**The band gap and energy above the bulk of sheets that contain iodine**

The table below collects the band gap and energy above the bulk of 15 sheets that contain iodine, all of which were calculated with r2SCAN+D3(BJ) in GPAW.

```
crystal           form  band gap (eV)  energy above the bulk (J/m²)
YSbI6     single layer            3.0                         0.171
BiI3          2 layers            2.8                         0.177
SbI3          2 layers            2.4                         0.189
SnPbI6        2 layers            1.1                         0.190
SbAsI6    single layer            2.3                         0.194
MgZnI4    single layer            2.5                         0.196
CdI2          3 layers            2.8                         0.197
HgI2          3 layers            1.8                         0.201
In2SbI        2 layers            0.5                         0.223
ZrIN          2 layers            1.7                         0.251
YCI           2 layers            0.0                         0.265
BiTeI         3 layers            1.0                         0.267
CuI           5 layers            2.1                         0.312
BiSbS2I2      2 layers            1.9                         0.387
MoPI      single layer            0.0                         0.873
```

In most cases, a crystal whose band gap is larger than that of another has the lower energy above the bulk of the two, though some pairs depart from this pattern. BiSbS2I2 runs against this tendency: its band gap of 1.9 eV is larger than that of In2SbI (0.5 eV), yet its energy above the bulk, 0.387 J/m², is higher than the 0.223 J/m² found for In2SbI. Of all the crystals listed, MoPI shows the highest energy above the bulk (0.873 J/m²), while the lowest energy above the bulk belongs to YSbI6 (0.171 J/m²).